Transverse speed of sound, maximum zone-centre phonon frequency without LO shift and elastic constant C33 for a set of crystals that contain nitrogen

For 11 crystals that contain nitrogen, the transverse speed of sound, maximum zone-centre phonon frequency without LO shift and elastic constant C33 were calculated with PET-OMat-S, using UPET, and are given in the following table.

| crystal | transverse speed of sound (km/s) | max. phonon at Γ, no LO shift (cm⁻¹) | C33 (GPa) |
|---|---|---|---|
| TiMoN2 (P4/mmm) | 3.4 | 456 | 503.9 |
| TaMoN (P3m1) | 2.5 | 476 | 412.7 |
| Zr2Hf3N5 (R-3m) | 3.5 | 503 | 382.5 |
| Zr3TaN4 (R-3m) | 3.7 | 513 | 372.4 |
| ZrHfVN3 (P3m1) | 3.8 | 535 | 384.5 |
| Zr2Nb3N5 (P-6m2) | 4.7 | 607 | 631.1 |
| Hf2Nb3N5 (P-6m2) | 4.2 | 628 | 675.4 |
| NbMoN2 (P6_3/mmc) | 5.1 | 633 | 767.7 |
| Ga3In4N7 (R3m) | 3.3 | 643 | 284.1 |
| Ti2TaC2N (P-3m1) | 4.4 | 648 | 453.6 |
| Ti4AlCN4 (R3m) | 5.4 | 745 | 470.8 |

A higher transverse speed of sound goes, as a rule, with a higher maximum zone-centre phonon frequency without LO shift. Of ZrHfVN3 and Ga3In4N7, it is ZrHfVN3 that has the higher transverse speed of sound (3.8 km/s, against 3.3 km/s for Ga3In4N7). Its maximum zone-centre phonon frequency without LO shift, however, is lower: 535 cm⁻¹ against 643 cm⁻¹. The tendency is also violated by NbMoN2 relative to Ti2TaC2N. With 5.1 km/s, the transverse speed of sound of NbMoN2 is higher than the 4.4 km/s of Ti2TaC2N, whereas the maximum zone-centre phonon frequency without LO shift of NbMoN2 is lower, at 633 cm⁻¹ against 648 cm⁻¹. The mean transverse speed of sound is 4.7 km/s over the 3 crystals that contain niobium and 3.8 km/s over the remaining ones.